**Calculated minimum direct gap and volume per atom: crystals that contain zirconium**

The table below collects the minimum direct gap and volume per atom for 11 crystals that contain zirconium, computed with vdW-DF-cx in SIESTA 5.4.2. Keep in mind that the mean atomic mass is not an output of the calculations, because the formula fixes it.

| crystal | structure | minimum direct gap (eV) | mean atomic mass (u) | volume per atom (Å³) |
|---|---|---|---|---|
| ZrHfSe4 | P2_1/m | 0.644 | 97.6 | 22.91 |
| ZrSeS | P6_3mc | 1.141 | 67.4 | 23.84 |
| SrZrO3 | cubic perovskite | 3.565 | 45.4 | 14.17 |
| ZrO2 | P2_1/c | 3.642 | 41.1 | 11.68 |
| ZrCl4 | P2/c | 3.474 | 46.6 | 27.20 |
| ZrPtS4 | P2/m | 0.727 | 69.1 | 19.64 |
| ZrSiC2 | R3m | 0.991 | 35.8 | 13.42 |
| ZrHfS4 | P2_1/m | 0.931 | 66.3 | 19.67 |
| ZrSnPb2O6 | Pmm2 | 2.057 | 72.0 | 14.37 |
| Zr2HfO6 | I4/mmm | 3.540 | 50.8 | 10.90 |
| ZrSe2 | P4_2/nmc | 0.569 | 83.1 | 23.87 |

If we look down the minimum direct gap column, ZrO2 has the largest minimum direct gap, 3.642 eV, while ZrSe2 has the smallest minimum direct gap, 0.569 eV. Most of the time, the crystal with the higher mean atomic mass is the one with the smaller minimum direct gap.

One exception is Zr2HfO6 against ZrSiC2: Zr2HfO6 has the higher mean atomic mass (50.8 u against 35.8 u), yet its minimum direct gap is larger, 3.540 eV against 0.991 eV. Look also at ZrSnPb2O6 and ZrHfS4. With 72.0 u against 66.3 u, ZrSnPb2O6 has the higher mean atomic mass, but its minimum direct gap of 2.057 eV is larger than the 0.931 eV of ZrHfS4, so this pair breaks the tendency as well. Here's one grouping: 4 crystals that contain oxygen, with a mean minimum direct gap of 3.201 eV, and the others, with a mean of 1.211 eV.